In this example, UPET and PET-OMat-S were used to calculate the volume per atom and density for 10 crystals of space group Cm, and the results are collected in the table below. The column with the mean atomic mass is worked out from the formula and is not an output of the calculations.

```json
[
  {"crystal": "Ge6SnTe6Se", "mean atomic mass (u)": 99.9, "volume per atom (Å³)": 28.5, "density (g/cm³)": 5.82},
  {"crystal": "Al5Ni2Cu3", "mean atomic mass (u)": 44.3, "volume per atom (Å³)": 13.5, "density (g/cm³)": 5.45},
  {"crystal": "Ta2NbAsO10", "mean atomic mass (u)": 49.3, "volume per atom (Å³)": 13.2, "density (g/cm³)": 6.19},
  {"crystal": "Mg4Pb4SeS7", "mean atomic mass (u)": 76.8, "volume per atom (Å³)": 28.2, "density (g/cm³)": 4.53},
  {"crystal": "GaIn3AsP3", "mean atomic mass (u)": 72.8, "volume per atom (Å³)": 25.8, "density (g/cm³)": 4.69},
  {"crystal": "Zn3CdTe4", "mean atomic mass (u)": 102.4, "volume per atom (Å³)": 31.1, "density (g/cm³)": 5.46},
  {"crystal": "TaNb4VC2N4", "mean atomic mass (u)": 57.0, "volume per atom (Å³)": 10.9, "density (g/cm³)": 8.69},
  {"crystal": "Si2Pb", "mean atomic mass (u)": 87.8, "volume per atom (Å³)": 26.3, "density (g/cm³)": 5.54},
  {"crystal": "Ti2BiSbO6", "mean atomic mass (u)": 52.2, "volume per atom (Å³)": 14.0, "density (g/cm³)": 6.19},
  {"crystal": "Ge4SnTe5", "mean atomic mass (u)": 104.7, "volume per atom (Å³)": 29.5, "density (g/cm³)": 5.88}
]
```

Next, compare volume per atom and mean atomic mass. In this table, a larger volume per atom usually goes along with a higher mean atomic mass. Not every pair follows it. Compare Al5Ni2Cu3 and TaNb4VC2N4: the volume per atom of Al5Ni2Cu3 is 13.5 Å³, that of TaNb4VC2N4 is 10.9 Å³, but for the mean atomic mass we find 44.3 u for Al5Ni2Cu3 and 57.0 u for TaNb4VC2N4, so the mean atomic mass of Al5Ni2Cu3 is lower. A quick scan shows that the volume per atom ranges from 10.9 Å³ for TaNb4VC2N4 up to 31.1 Å³ for Zn3CdTe4.

Calculations of this kind do not tell us whether all of these crystals can be made, and some of them exist only on paper.